# Table: density of states near the Fermi level and work function of films with (110) faces

Calculations with PBE in Quantum ESPRESSO gave the density of states near the Fermi level and work function listed here. The table holds 11 films with (110) faces. These calculations start from structures relaxed with PBEsol.

```
crystal        crystal structure                     film  DOS within 0.2 eV of the Fermi level (states/eV per atom)  work function (eV)
AlIr(110)              CsCl type                    8.5 Å                                                       0.41               5.061
Ti2CN(110)                P4/mmm                    6.4 Å                                                       0.31               3.450
Rh3Te4(110)                 C2/m                    7.6 Å                                                       0.60               4.659
LaIrP(110)                I4_1md                    5.8 Å                                                       0.48               3.235
WSi2(110)                 I4/mmm                   13.6 Å                                                       0.44               4.307
HfTiN2(110)               P4/mmm                    8.8 Å                                                       0.52               2.303
CoNiRu2(110)                Pmmm                    8.4 Å                                                       1.36               5.095
Li(110)                        –  10 Å, Li at the surface                                                       0.51               3.286
TiAlCoCu(110)               P4mm                    4.0 Å                                                       0.85               4.270
HfTiCN(110)               P4/mmm                    4.5 Å                                                       0.33               2.768
Ti(110)                      fcc                   10.0 Å                                                       1.60               3.353
```

Ti(110) has the highest density of states near the Fermi level, at 1.60 states/eV per atom. Ti2CN(110) has the lowest, at 0.31 states/eV per atom. In this table, density of states near the Fermi level and work function show no clear relation.